Table of mean nearest-neighbour distance, surface energy and density of states near the Fermi level for films with (110) faces

We consider 11 films with (110) faces. For each of them, mean nearest-neighbour distance, surface energy and density of states near the Fermi level were calculated with r2SCAN+rVV10, using the unnamed code.

```
crystal          crystal structure    film  mean nearest-neighbour distance (Å)  surface energy (J/m²)  DOS within 0.2 eV of the Fermi level (states/eV per atom)
ScAl2GaP4(110)              P4/mmm  12.9 Å                                2.492                  0.755                                                      0.293
MgSc(110)                CsCl type  10.1 Å                                3.097                  1.271                                                      1.391
NiSn(110)                     Pnma   9.6 Å                                2.497                  1.667                                                      0.523
HfTiSi2Ge2(110)               F222   6.4 Å                                2.501                  1.789                                                      0.414
Hf2TiC3(110)                I4/mmm   9.1 Å                                2.197                  2.054                                                      0.142
Cu(110)                        fcc   5.0 Å                                2.449                  2.131                                                      0.336
NiSi(110)                     Pnma   8.4 Å                                2.207                  2.350                                                      0.352
Ta2Ni3(110)                 P4/nmm   4.4 Å                                2.409                  2.606                                                      0.658
BeNi(110)                CsCl type   7.3 Å                                2.214                  2.828                                                      0.452
Nb8In(110)                  I4/mmm  13.9 Å                                2.797                  2.852                                                      1.077
Ta3WMo2(110)                P4/mmm   6.8 Å                                2.750                  3.379                                                      0.986
```

A tendency appears when we sort by the density of states near the Fermi level. As the density of states near the Fermi level becomes higher, the mean nearest-neighbour distance mostly becomes larger. An example against the trend is Ta2Ni3(110) compared with HfTiSi2Ge2(110). With 0.658 states/eV per atom against 0.414 states/eV per atom, Ta2Ni3(110) has the higher density of states near the Fermi level. Its mean nearest-neighbour distance, however, is smaller: 2.409 Å against 2.501 Å. Likewise, BeNi(110) does not follow the tendency when set beside ScAl2GaP4(110). Its density of states near the Fermi level of 0.452 states/eV per atom is higher than the 0.293 states/eV per atom of ScAl2GaP4(110). Its mean nearest-neighbour distance of 2.214 Å is nevertheless smaller than the 2.492 Å of ScAl2GaP4(110). Look at the column for the density of states near the Fermi level. Its largest entry, 1.391 states/eV per atom, is that of MgSc(110). Its smallest entry, 0.142 states/eV per atom, is that of Hf2TiC3(110).